## Density, density of states near the Fermi level and volume per atom of crystals of space group P4/mmm that contain oxygen

This table covers 8 crystals of space group P4/mmm that contain oxygen. Its columns give the density, density of states near the Fermi level and volume per atom. The numbers come from PBEsol calculations run in VASP 6.6.1. The column with the mean atomic mass needs no calculation. You can get it from the formula alone. Calculations like these cannot tell us whether every one of these crystals can be made. Some of them exist only on paper.

```
crystal    density (g/cm³)  DOS within 0.2 eV of the Fermi level (states/eV per atom)  volume per atom (Å³)  mean atomic mass (u)
Mg2CdSnO4             5.69                                                       0.11                  12.5                    43
BaNb2SnO6             6.71                                                       0.31                  13.3                    54
BaSrMo2O6             6.72                                                       0.35                  12.7                    51
Zr2GaAgO6             5.70                                                       0.46                  13.3                    46
CrSeO6                4.04                                                       0.51                  11.7                    28
LaRu2BiO6             8.85                                                       0.80                  12.1                    65
Lu2Y2O                8.11                                                       1.06                  22.3                   109
NaLiO2                2.36                                                       2.01                  10.9                    15
```

The density is highest for LaRu2BiO6. Its value is 8.85 g/cm³. The density is lowest for NaLiO2. Its value is 2.36 g/cm³. The density and the mean atomic mass tend to move together. Where the density is higher, the mean atomic mass is usually higher too. A few crystals may not follow this. Be careful with this trend. For BaSrMo2O6, the density is 6.72 g/cm³ and the mean atomic mass is 51 u. For BaNb2SnO6, the density is 6.71 g/cm³ and the mean atomic mass is 54 u. Here the higher density comes with a mean atomic mass that is lower.